This table contains 8 crystals of two elements. Their mean nearest-neighbour distance and density were computed with MACE-MPA-0 in MACE.

| crystal | structure | mean nearest-neighbour distance (Å) | density (g/cm³) |
|---|---|---|---|
| Nb2O5 | Pbam | 1.877 | 3.559 |
| TaFe2 | P6_3/mmc | 2.525 | 12.313 |
| SrH2 | fluorite | 2.540 | 2.950 |
| CrSb | zinc blende | 2.698 | 4.771 |
| TaNb | P4/mmm | 2.752 | 12.247 |
| Nb3Mo | Cmcm | 2.794 | 8.893 |
| MgAl | Pmma | 2.948 | 2.204 |
| ZrSb2 | Fddd | 3.043 | 8.059 |

The density ranges from 2.204 g/cm³ for MgAl to 12.313 g/cm³ for TaFe2. The density shows no clear dependence on the mean nearest-neighbour distance among these crystals. TaFe2 and SrH2 have nearly the same mean nearest-neighbour distance (2.525 Å and 2.540 Å), but clearly different values of density (12.313 g/cm³ and 2.950 g/cm³).